Computed density, Poisson's ratio, transverse speed of sound and shear modulus for crystals of space group P312

Below are 8 crystals of space group P312. The columns give their density, Poisson's ratio, transverse speed of sound and shear modulus. These values come from PET-OMat-S calculations in UPET.

```
crystal     density (g/cm³)  Poisson's ratio  transverse speed of sound (km/s)  shear modulus (GPa)
CdSnPbCl6              4.05           0.3657                               1.6                 9.76
Li2FeP2Te6             5.07           0.2742                               1.6                12.44
CaSnPbCl6              3.45           0.3290                               1.8                10.88
CdMoSnO6               5.87           0.3416                               2.5                36.69
LaZrTaO6               6.38           0.3212                               2.9                53.71
TaAl10W                5.55           0.1834                               4.0                89.75
ZrMoN2                 7.97           0.2873                               4.1               132.58
TiAl10W                4.40           0.2098                               4.2                76.35
```

The density mostly grows with the shear modulus. A few crystals may break this pattern. An exception: TaAl10W has a shear modulus of 89.75 GPa, above the 53.71 GPa of LaZrTaO6. Its density, 5.55 g/cm³, is lower than the 6.38 g/cm³ of LaZrTaO6. TiAl10W and CdMoSnO6 are also an exception. TiAl10W has the higher shear modulus, with 76.35 GPa against 36.69 GPa. Yet its density is lower, with 4.40 g/cm³ against 5.87 g/cm³. The highest density belongs to ZrMoN2, with 7.97 g/cm³. The lowest belongs to CaSnPbCl6, with 3.45 g/cm³.